This table holds electron affinity, minimum direct gap and ionisation energy for 13 films that contain oxygen, all calculated in VASP at the r2SCAN level. These calculations start from structures relaxed with PBE.

<table>
<tr><th>crystal</th><th>crystal structure</th><th>film</th><th>electron affinity (eV)</th><th>minimum direct gap (eV)</th><th>ionisation energy (eV)</th></tr>
<tr><td>CsClO3(100)</td><td>Pmn2_1</td><td>6.6 Å</td><td>0.6</td><td>6.03</td><td>6.61</td></tr>
<tr><td>KClO3(100)</td><td>Pnma</td><td>6.9 Å</td><td>0.7</td><td>6.19</td><td>6.86</td></tr>
<tr><td>Cs2O(11-20)</td><td>R-3m</td><td>12.8 Å</td><td>1.1</td><td>0.86</td><td>1.95</td></tr>
<tr><td>SrHfO3(100)</td><td>I4/mcm</td><td>5.8 Å</td><td>1.4</td><td>4.22</td><td>5.54</td></tr>
<tr><td>HfTiO4(001)</td><td>P2/c</td><td>10.2 Å</td><td>3.7</td><td>2.61</td><td>6.34</td></tr>
<tr><td>ZrO2(100)</td><td>P4_2/mnm</td><td>7.4 Å</td><td>3.8</td><td>4.10</td><td>7.79</td></tr>
<tr><td>Zr2SiSnO8(100)</td><td>I-4m2</td><td>10.2 Å</td><td>4.1</td><td>3.19</td><td>7.19</td></tr>
<tr><td>SiCO4(110)</td><td>C222_1</td><td>9.0 Å</td><td>4.2</td><td>5.36</td><td>9.46</td></tr>
<tr><td>MgGeO3(001)</td><td>C2/c</td><td>10.3 Å</td><td>4.4</td><td>2.62</td><td>6.97</td></tr>
<tr><td>LiCoO2(11-20)</td><td>R-3m</td><td>8.5 Å</td><td>4.4</td><td>0.34</td><td>4.72</td></tr>
<tr><td>Rh2O3(0001)</td><td>R-3c</td><td>9.3 Å</td><td>4.5</td><td>0.69</td><td>5.17</td></tr>
<tr><td>HfSn3O8(010)</td><td>Cmmm</td><td>10.3 Å</td><td>5.9</td><td>1.57</td><td>7.47</td></tr>
<tr><td>GeSnO4(100)</td><td>Pmn2_1</td><td>9.3 Å</td><td>6.2</td><td>0.78</td><td>7.03</td></tr>
</table>

Electron affinity ranges from 0.6 eV for CsClO3(100) to 6.2 eV for GeSnO4(100). Crystals with a larger electron affinity mostly have a smaller minimum direct gap. An exception: SiCO4(110) has a larger electron affinity than Cs2O(11-20) (4.2 eV, 1.1 eV), while its minimum direct gap of 5.36 eV is larger than the 0.86 eV of Cs2O(11-20).